For 9 point defects in crystals that contain indium I computed the gap between filled and empty levels, outward shift of the neighbours and maximum shift of a host atom with r2SCAN in VASP 6.6.1. The table gives the results.

```
crystal     crystal structure                                               defect  gap between filled and empty levels (eV)  mean outward shift of neighbours (Å)  max. shift of a host atom (Å)
ScAlIn2O6                  R3                  In-on-Al antisite, cell of 40 atoms                                     3.398                                   0.2                            0.2
YSc2In2N5                 R3m     Y-on-Sc antisite (site 2 of 2), cell of 30 atoms                                     1.159                                   0.1                            0.1
AlIn2SbP2                Imm2                  In-on-Al antisite, cell of 30 atoms                                     0.683                                   0.1                            0.2
AlIn2N3                  P3m1    In-on-Al antisite (site 2 of 2), cell of 36 atoms                                     0.519                                   0.2                            0.2
Al5InN6                    Cm            N vacancy (site 6 of 6), cell of 35 atoms                                     0.049                                   0.0                            0.4
In6AsP5                  C222            P vacancy (site 1 of 3), cell of 23 atoms                                     0.000                                  −0.2                            0.6
AlGaIn4Sb6                 Pm           In vacancy (site 4 of 4), cell of 23 atoms                                     0.000                                  −0.2                            0.3
AlGaInSb2P             C222_1                         Ga vacancy, cell of 23 atoms                                     0.000                                  −0.3                            0.3
GaInP2                   P3m1  P vacancy (next to 3 Ga and 1 In), cell of 35 atoms                                     0.000                                  −0.1                            0.8
```

Most crystals with a larger gap between filled and empty levels also have a larger outward shift of the neighbours. Compared with the In-on-Al antisite in AlIn2N3, the Y-on-Sc antisite in YSc2In2N5 has a larger gap between filled and empty levels (1.159 eV against 0.519 eV) and still an outward shift of the neighbours that is smaller (0.1 Å against 0.2 Å). The mean gap between filled and empty levels is 0.000 eV for the 3 crystals that contain gallium and 0.968 eV for the remaining ones.